Below you find the Poisson's ratio and transverse speed of sound for 10 crystals that contain nitrogen. The numbers are calculated values. We used PW91 in VASP 6.6.1.

| crystal | Poisson's ratio | transverse speed of sound (km/s) |
|---|---|---|
| AlB2N3 (I-4m2) | 0.20 | 8.09 |
| AlN (NiAs type) | 0.21 | 6.68 |
| AlN (wurtzite) | 0.24 | 6.18 |
| ZrN (rock salt) | 0.25 | 4.58 |
| AlN (P6_3/mmc) | 0.25 | 5.99 |
| ZrHf3N4 (Pm-3m) | 0.25 | 3.62 |
| InN (rock salt) | 0.26 | 3.38 |
| VN (rock salt) | 0.28 | 5.14 |
| InN (wurtzite) | 0.31 | 2.81 |
| NbN (rock salt) | 0.32 | 3.88 |

Crystals with a higher Poisson's ratio tend to have a lower transverse speed of sound. Compare VN with ZrHf3N4. The Poisson's ratio is 0.28 for VN and 0.25 for ZrHf3N4. By the tendency, you would expect the opposite of what we find: the transverse speed of sound of VN is higher, 5.14 km/s against 3.62 km/s.

The 4 crystals that contain aluminium have a mean Poisson's ratio of 0.23. For the others the mean is 0.28. NbN has the highest Poisson's ratio in the table, at 0.32. AlB2N3 has the lowest Poisson's ratio, at 0.20.